## Calculated degree of spin polarisation near the Fermi level and density of states near the Fermi level for crystals that contain nickel

For 11 crystals that contain nickel, the degree of spin polarisation near the Fermi level and density of states near the Fermi level given here were computed at the r2SCAN+rVV10 level using VASP. The mean atomic mass column follows from the formula of each crystal and is included for reference.

| crystal | structure | degree of spin polarisation (%) | DOS within 0.2 eV of the Fermi level (states/eV per atom) | mean atomic mass (u) |
|---|---|---|---|---|
| NbCo2Ni | P4/mmm | 78.0 | 0.33 | 67.37 |
| Ni3Pd | R-3m | 73.7 | 1.20 | 70.62 |
| FeCo2Ni | C2/m | 66.3 | 0.76 | 58.10 |
| FeNi | WC type | 63.6 | 0.72 | 57.27 |
| GaNi3 | Cu3Au type | 62.2 | 0.60 | 61.45 |
| ZnNi3 | Cu3Au type | 57.7 | 0.70 | 60.36 |
| MnFeCo3Ni3 | P4mm | 49.7 | 0.58 | 57.96 |
| MnNi3 | Cu3Au type | 31.7 | 0.48 | 57.75 |
| FeNiSe2 | P-4m2 | 21.1 | 0.78 | 68.12 |
| Ni3Ru5 | Im-3m | 17.3 | 1.06 | 85.18 |
| HfCoNiSi2 | I-4m2 | 3.7 | 0.38 | 70.46 |

Within this table, knowing the mean atomic mass of a crystal gives little indication of its degree of spin polarisation near the Fermi level. Among the crystals listed, NbCo2Ni has the highest degree of spin polarisation near the Fermi level, at 78.0 %, while HfCoNiSi2 has the lowest, at 3.7 %. Although their mean atomic masses are almost equal, at 70.62 u and 70.46 u, Ni3Pd and HfCoNiSi2 differ markedly in degree of spin polarisation near the Fermi level: 73.7 % against 3.7 %.